**Minimum direct gaps across crystals of space group Pmm2 that contain nitrogen**

This table brings together 6 crystals of space group Pmm2 that contain nitrogen and reports their minimum direct gaps, which we compute with PBE in FLEUR. Unlike the other columns, the mean atomic mass needs no calculation, since the formula fixes it.

| crystal | minimum direct gap (eV) | mean atomic mass (u) |
|---|---|---|
| BC2N | 1.88 | 12.21 |
| Al3BN4 | 2.89 | 18.47 |
| ScAl3N4 | 2.93 | 22.74 |
| Sc2GaInN4 | 1.70 | 41.31 |
| Sc5In3N8 | 0.99 | 42.58 |
| YScIn2N4 | 1.39 | 52.44 |

On the whole, the minimum direct gap falls as the mean atomic mass rises: where the mean atomic mass is higher, the minimum direct gap is mostly smaller. ScAl3N4 and BC2N run against this trend: ScAl3N4 has the higher mean atomic mass (22.74 u against 12.21 u), yet its minimum direct gap is larger, 2.93 eV against 1.88 eV. ScAl3N4 has the largest minimum direct gap in the table, 2.93 eV, and Sc5In3N8 the smallest, 0.99 eV. Of the crystals in the table, 3 contain indium. Their mean minimum direct gap is 1.36 eV, against 2.57 eV for the remainder.